**Density of states near the Fermi level, maximum shift of a host atom and defect formation energy for nickel vacancies**

16 nickel vacancies, density of states near the Fermi level, maximum shift of a host atom and defect formation energy. All values calculated with r2SCAN in the unnamed code.

```
crystal	crystal structure	defect	DOS within 0.4 eV of the Fermi level (states/eV per atom)	max. shift of a host atom (Å)	defect formation energy (eV)
TiAlNi2	Heusler	Ni vacancy, cell of 31 atoms	0.75	0.085	1.298
Ti2CoNi2Si4	P3m1	Ni vacancy (next to 5 Si and 3 Ti), cell of 35 atoms	0.34	0.238	2.237
Ni3RuSi8	Pm-3m	Ni vacancy, cell of 23 atoms	0.22	0.311	2.464
NiPdSi2	Pmn2_1	Ni vacancy, cell of 31 atoms	0.28	0.119	1.977
KNi2Se2	I4/mmm	Ni vacancy, cell of 24 atoms	1.02	0.066	0.117
CaAl2Ni3	P6/mmm	Ni vacancy, cell of 35 atoms	0.44	0.161	1.569
CaNi3O4	Pm-3n	Ni vacancy, cell of 31 atoms	0.18	0.150	1.578
Al3Ni	Cmmm	Ni vacancy, cell of 47 atoms	0.38	0.097	1.615
Fe2NiPt	Cmmm	Ni vacancy, cell of 31 atoms	0.63	0.096	1.739
TaNi5	F-43m	Ni vacancy (16-fold site), cell of 23 atoms	0.82	0.023	1.963
CoNi9Pd2	P4/mmm	Ni vacancy (site 2 of 4), cell of 47 atoms	1.10	0.084	1.189
CoNi3Si8	P4/mmm	Ni vacancy (site 1 of 2), cell of 47 atoms	0.19	0.145	2.731
La2Ni2Sn	P4/mbm	Ni vacancy, cell of 29 atoms	0.70	0.211	0.161
Ni2Si3	P6_3/mmc	Ni vacancy, cell of 39 atoms	0.27	0.245	1.340
Th2Ni17	P6_3/mmc	Ni vacancy (10-fold site), cell of 37 atoms	1.06	0.084	1.361
NiPtSi2	Pm	Ni vacancy (site 2 of 3), cell of 23 atoms	0.29	0.113	1.744
```

Density of states near the Fermi level ranges from 0.18 states/eV per atom for the Ni vacancy in CaNi3O4 to 1.10 states/eV per atom for the Ni vacancy in CoNi9Pd2. In most cases, the higher the density of states near the Fermi level, the smaller the maximum shift of a host atom. The Ni vacancy in La2Ni2Sn and the Ni vacancy in NiPtSi2 depart from this. The density of states near the Fermi level of the Ni vacancy in La2Ni2Sn is higher (0.70 states/eV per atom against 0.29 states/eV per atom), but its maximum shift of a host atom is larger (0.211 Å against 0.113 Å). The 6 crystals that contain silicon have a mean density of states near the Fermi level of 0.27 states/eV per atom, the others one of 0.71 states/eV per atom. All defects are neutral, and their energies are for atom exchange with the pure elements.